**Calculated effective electron mass, mean nearest-neighbour distance and formation energy of crystals of three elements**

The table below lists the effective electron mass, mean nearest-neighbour distance and formation energy of 15 crystals of three elements, calculated with r2SCAN in VASP.

| crystal | structure | electron mass (mₑ) | mean nearest-neighbour distance (Å) | formation energy (eV/atom) |
|---|---|---|---|---|
| NaNO2 | Imm2 | 2.6 | 1.5555 | −0.96 |
| Sr3WO6 | R-3 | 1.4 | 2.0998 | −3.00 |
| LuCuO2 | R-3m | 0.7 | 1.9262 | −2.60 |
| Ca2SiO4 | I4/mmm | 0.6 | 1.9455 | −3.21 |
| SiGeO4 | P-3m1 | 0.5 | 1.6473 | −2.31 |
| Hf2Sb2O7 | Fd-3m | 0.5 | 2.1227 | −2.55 |
| Y2Ge2O7 | C2/c | 0.5 | 1.8406 | −2.88 |
| CsMg4P3 | P4/mmm | 0.4 | 2.7142 | −0.81 |
| Au3AsS3 | R3m | 0.3 | 2.2796 | 0.26 |
| Mg7HgTe8 | Pm | 0.2 | 2.7982 | −0.95 |
| In2CdO4 | spinel | 0.2 | 2.1930 | −1.72 |
| Zn3TeS2 | I-4m2 | 0.2 | 2.4057 | −0.79 |
| Zn2TeSe | P3m1 | 0.1 | 2.5051 | −0.67 |
| Zn7HgTe8 | Pm | 0.1 | 2.6540 | −0.51 |
| Ge4SnC | P2_1 | 0.1 | 2.1900 | 0.31 |

At the two ends of the range in formation energy are Ca2SiO4, with −3.21 eV/atom, and Ge4SnC, with 0.31 eV/atom. A larger effective electron mass mostly goes together with a lower formation energy in this table. Not every pair follows the trend, however. NaNO2 has a larger effective electron mass than Y2Ge2O7, with 2.6 mₑ compared with 0.5 mₑ, but its formation energy of −0.96 eV/atom is higher than the −2.88 eV/atom of Y2Ge2O7. Another exception is found for CsMg4P3 and In2CdO4. Although CsMg4P3 has the larger effective electron mass, at 0.4 mₑ against 0.2 mₑ, its formation energy of −0.81 eV/atom is higher than the −1.72 eV/atom obtained for In2CdO4. The mean formation energy is −2.40 eV/atom for the 8 crystals that contain oxygen and −0.45 eV/atom for all other crystals in the table.